# Sheets that contain tellurium, with calculated electron affinity and ionisation energy

Below are 15 sheets that contain tellurium. For each, the table gives electron affinity and ionisation energy as calculated with HSE06 in VASP 6.6.1. Before these calculations, all structures had been relaxed with PBEsol.

```json
[
  {"crystal": "ScSbTe3", "electron affinity (eV)": 4.589, "ionisation energy (eV)": 5.39},
  {"crystal": "WMoTe4", "electron affinity (eV)": 3.454, "ionisation energy (eV)": 5.10},
  {"crystal": "Sb2Te2Se", "electron affinity (eV)": 3.953, "ionisation energy (eV)": 5.27},
  {"crystal": "BiSbTeSe2", "electron affinity (eV)": 4.595, "ionisation energy (eV)": 5.89},
  {"crystal": "ScSnSbTe4", "electron affinity (eV)": 4.032, "ionisation energy (eV)": 5.21},
  {"crystal": "Ga2Te2Se", "electron affinity (eV)": 3.772, "ionisation energy (eV)": 5.05},
  {"crystal": "CuTe2I", "electron affinity (eV)": 3.997, "ionisation energy (eV)": 5.82},
  {"crystal": "W2MoTe6", "electron affinity (eV)": 3.414, "ionisation energy (eV)": 5.06},
  {"crystal": "Bi2Te2S", "electron affinity (eV)": 4.356, "ionisation energy (eV)": 5.90},
  {"crystal": "InSbTe2Se", "electron affinity (eV)": 4.727, "ionisation energy (eV)": 5.80},
  {"crystal": "Ge4Te2SeS", "electron affinity (eV)": 3.161, "ionisation energy (eV)": 4.29},
  {"crystal": "CuTe2Br", "electron affinity (eV)": 3.987, "ionisation energy (eV)": 5.88},
  {"crystal": "Zr8TeSe3S12", "electron affinity (eV)": 5.034, "ionisation energy (eV)": 6.20},
  {"crystal": "CuTe2Cl", "electron affinity (eV)": 3.957, "ionisation energy (eV)": 5.85},
  {"crystal": "In2Te3", "electron affinity (eV)": 3.883, "ionisation energy (eV)": 5.22}
]
```

The highest ionisation energy is that of Zr8TeSe3S12, at 6.20 eV. The lowest ionisation energy is that of Ge4Te2SeS, at 4.29 eV. The ionisation energy follows the electron affinity in most cases. A larger electron affinity tends to mean a higher ionisation energy. Compare ScSbTe3 with CuTe2Br. ScSbTe3 has the larger electron affinity (4.589 eV against 3.987 eV), but its ionisation energy is lower (5.39 eV against 5.88 eV). A further case runs against the trend. ScSnSbTe4 has a larger electron affinity than CuTe2Cl (4.032 eV and 3.957 eV). Even so, the ionisation energy of ScSnSbTe4 is lower than that of CuTe2Cl (5.21 eV and 5.85 eV). The mean ionisation energy is 5.85 eV over the 3 crystals that contain copper. Over the others it is 5.37 eV.